**Calculated heat capacity at 300 K and volume per atom of crystals of four elements**

The table below lists the heat capacity at 300 K and volume per atom of 15 crystals of four elements. All values were calculated with PET-OMAD-S in UPET.

\begin{tabular}{lrrr}
\hline
crystal & structure & isobaric heat capacity at 300 K (J/(K·mol of atoms)) & volume per atom (Å³) \\
\hline
Tl2Bi2TeSe3 & Cm & 25.45 & 29.83 \\
Tl2Bi2Te3Se & Cm & 25.37 & 32.30 \\
K3La2YTe6 & C2/m & 25.07 & 36.55 \\
Mg4NiAg3Sb4 & P-43m & 24.57 & 21.39 \\
Ca2Mg3CdSb4 & Cm & 24.33 & 27.67 \\
K4Li4Te3S & I4mm & 24.00 & 27.23 \\
SrCaPd4P4 & Cmmm & 23.82 & 16.72 \\
LiMgCdPd & F-43m & 23.73 & 16.47 \\
Na3Lu2YS6 & C2/m & 23.53 & 21.52 \\
Ti2NiPtGe2 & P-4m2 & 23.13 & 15.98 \\
AlGaSbP & P3m1 & 22.60 & 24.14 \\
ZnBeTeSe & R3m & 22.25 & 22.19 \\
CsRbPdC2 & P3m1 & 21.63 & 27.04 \\
SrW2PbO8 & I-4 & 19.82 & 14.64 \\
Zr2SiGeO8 & I-4 & 17.56 & 10.09 \\
\hline
\end{tabular}

The heat capacity at 300 K and the volume per atom tend to go together in this table: a higher heat capacity at 300 K usually comes with a larger volume per atom. Compare SrCaPd4P4 with CsRbPdC2. Although SrCaPd4P4 has the higher heat capacity at 300 K (23.82 J/(K·mol of atoms) versus 21.63 J/(K·mol of atoms)), its volume per atom of 16.72 Å³ is smaller than the 27.04 Å³ of CsRbPdC2. K4Li4Te3S and LiMgCdPd have nearly the same heat capacity at 300 K (24.00 J/(K·mol of atoms) and 23.73 J/(K·mol of atoms)) but clearly different volumes per atom: 27.23 Å³ and 16.47 Å³.